**A comparison of formation energy, band gap and effective electron mass in crystals of space group C2 that contain oxygen**

In the following table, 13 crystals of space group C2 that contain oxygen are compared by their formation energy, band gap and effective electron mass. These values come from calculations with PBE in VASP. In general, PBE gives band gaps smaller than those that are measured.

| crystal | formation energy (eV/atom) | band gap (eV) | electron mass (mₑ) |
|---|---|---|---|
| Na6TaNbO16 | -1.3795 | 2.7 | 1.683 |
| LiScN2O7 | -0.9489 | 2.1 | 1.280 |
| Li6TaNbO16 | -1.4209 | 2.3 | 0.935 |
| CsRbTl2Bi4O8 | -1.1527 | 2.2 | 0.703 |
| Al3SbAs2O12 | -1.9546 | 3.1 | 0.685 |
| AlGa2P3O12 | -2.3030 | 4.6 | 0.578 |
| SiGe2SnO8 | -1.8332 | 2.8 | 0.567 |
| Si2TeO3 | -1.9855 | 2.7 | 0.499 |
| CdSi2GeO7 | -2.1068 | 2.9 | 0.357 |
| CdSi2SnO7 | -2.1664 | 2.6 | 0.356 |
| AlInHgSe2O2 | -1.0488 | 0.8 | 0.243 |
| Mg2Zn3CdO6 | -1.7552 | 1.1 | 0.208 |
| MgZn3Cd2O6 | -1.4700 | 0.6 | 0.124 |

In most cases, a crystal with a higher formation energy has a smaller band gap. Na6TaNbO16 departs from this tendency: its formation energy is higher than that of Mg2Zn3CdO6 (-1.3795 eV/atom against -1.7552 eV/atom), yet its band gap is larger (2.7 eV against 1.1 eV). The mean formation energy is -2.0230 eV/atom for the 4 crystals that contain silicon and -1.4926 eV/atom for the others.